**Computed formation energy, elastic constant C12 and minimum optical phonon frequency across crystals that contain scandium**

For 18 crystals that contain scandium, the table gives the formation energy, elastic constant C12 and minimum optical phonon frequency. These are calculated values, obtained with LDA in Quantum ESPRESSO 7.5. Keep in mind that the mean atomic mass is simply worked out from the formula and is not an output of the calculations.

```
crystal                formation energy (eV/atom)  C12 (GPa)  mean atomic mass (u)  min. optical phonon at Γ (cm⁻¹)
ScAlO3 (R3c)                               −3.649     189.72                  24.0                            244.5
ScNiAs (half-Heusler)                      −1.078      90.70                  59.5                            224.4
ScCuSn (half-Heusler)                      −0.635      63.83                  75.7                            194.7
ScInN2 (P-4m2)                             −1.054      84.58                  46.9                            161.1
YScAlN3 (P3m1)                             −1.851     139.47                  33.8                            150.6
ScInO3 (R3c)                               −2.890     161.29                  41.6                            143.8
YSc2AlN4 (R3m)                             −1.972     134.13                  32.7                            125.5
LaSc3N (Pm-3m)                             −0.665      73.85                  57.6                            112.1
YScInN3 (P3m1)                             −1.446     120.72                  48.5                            107.1
Sc2Al3GaN6 (P3m1)                          −1.571     136.47                  27.1                            104.3
YScGaN3 (P3m1)                             −1.505     148.50                  40.9                             97.3
Sc3GaPb (Pm-3m)                            −0.225       9.29                  82.4                             61.0
ScAlCu2O4 (P-3m1)                          −2.447      87.49                  32.9                             59.8
ScGaCu2O4 (P-3m1)                          −2.098      82.82                  38.2                             50.7
LaSc3B (Pm-3m)                             −0.013      35.57                  56.9                             41.4
Sc3AlPb (Pm-3m)                             0.056       3.74                  73.8                             17.1
ScIn3Te4 (I-42m)                           −0.454      14.29                 112.5                            −26.6
YScN2 (P4/mmm)                             −2.137     105.86                  40.5                           −153.3
```

The highest elastic constant C12 in the table belongs to ScAlO3, at 189.72 GPa. At the other end, Sc3AlPb has the lowest elastic constant C12, at 3.74 GPa. Looking down the table, you will see that a lower elastic constant C12 mostly comes with a higher formation energy, although not in every case. The trend does not hold for YScGaN3 compared with ScAlCu2O4. Although YScGaN3 has the higher formation energy, −1.505 eV/atom against −2.447 eV/atom, its elastic constant C12 of 148.50 GPa is higher than the 87.49 GPa of ScAlCu2O4. In the phonon table, a negative frequency stands for an imaginary one. An imaginary frequency means the structure is not stable in this form.